The following table contains calculated values of the mean nearest-neighbour distance, band gap and surface energy for 14 films that contain aluminium. The calculations were carried out in VASP 6.6.1 with PBEsol.

```
crystal             crystal structure    film  mean nearest-neighbour distance (Å)  band gap (eV)  surface energy (J/m²)
AlBAsN(11-20)                     R3m   6.5 Å                               1.7181           1.10                    1.2
ScAlO3(11-20)                     R3c  10.1 Å                               1.8979           3.87                    1.6
AlInCdO4(11-20)                   R3m   6.6 Å                               1.9629           1.33                    0.9
AlSiP3(001)                      Pnma   9.1 Å                               2.2403           0.24                    0.8
AlCoCu(110)              half-Heusler   9.7 Å                               2.3355           0.00                    1.4
Al2GaP3(11-20)                   P3m1   9.7 Å                               2.3399           0.88                    1.0
Al3Ga2As3P2(11-20)                R3m   7.9 Å                               2.3862           1.05                    0.8
Al2CoRu(110)                   P4/mmm   4.1 Å                               2.4291           0.00                    2.6
Al4CuRu(11-20)                   R-3m   4.1 Å                               2.4365           0.00                    1.5
Al4CoRh2Ru(110)                  P4mm   6.2 Å                               2.4995           0.00                    2.3
ZrAlNi(10-10)                   P-62m  11.8 Å                               2.5273           0.00                    2.3
AlCu3(100)                       Pmmn   6.3 Å                               2.5400           0.00                    1.5
Y2AlSi2(100)                     Immm   6.1 Å                               2.6658           0.00                    1.6
TiAl(110)                      P4/mmm   9.9 Å                               2.7635           0.00                    1.8
```

Of the crystals listed, TiAl(110) has the largest mean nearest-neighbour distance, at 2.7635 Å, and AlBAsN(11-20) the smallest, at 1.7181 Å. Crystals with a larger band gap mostly have a smaller mean nearest-neighbour distance. An exception is found in Al3Ga2As3P2(11-20) and AlSiP3(001): Al3Ga2As3P2(11-20) has the larger band gap of the two (1.05 eV against 0.24 eV), yet its mean nearest-neighbour distance is larger than that of AlSiP3(001) (2.3862 Å against 2.2403 Å).